**Calculated band gaps of crystals of space group Amm2 that contain oxygen**

This table holds the band gaps for 15 crystals of space group Amm2 that contain oxygen. None of it is measured: the numbers were computed with PBEsol, using VASP 6.6.1. We did not relax the structures again here. They come from an earlier relaxation with PBE. Unlike the other columns, the mean atomic mass is simply worked out from the formula.

| crystal | mean atomic mass (u) | band gap (eV) |
|---|---|---|
| Ba3ZrHfSnO9 | 62.96 | 3.45 |
| PbZrO3 | 69.28 | 2.60 |
| KTi2BiO6 | 43.98 | 2.50 |
| Ba2CaTi3O9 | 40.16 | 2.21 |
| ZrTiPb2O6 | 64.95 | 2.20 |
| PbTiO3 | 60.61 | 2.17 |
| ZrSiGe2O8 | 32.71 | 1.02 |
| Na12CuAgHg2O8 | 40.69 | 0.37 |
| Ba3ZrNbSnO9 | 57.25 | 0.00 |
| Hf3NbO8 | 63.03 | 0.00 |
| Ba3ZrRuSnO9 | 57.80 | 0.00 |
| SrCaIr2O6 | 60.81 | 0.00 |
| TiCo2WO8 | 39.80 | 0.00 |
| NbMoO5 | 38.41 | 0.00 |
| ScPb2BiO6 | 76.43 | 0.00 |

Plotting the mean atomic mass against the band gap for this set gives no clear pattern. The band gap barely differs between Ba2CaTi3O9 (2.21 eV) and ZrTiPb2O6 (2.20 eV). The mean atomic mass does: 40.16 u against 64.95 u.

With PBEsol, calculated band gaps usually come out smaller than measured ones. Calculations of this kind do not tell us whether all of these crystals can be made, and some of them exist only on paper.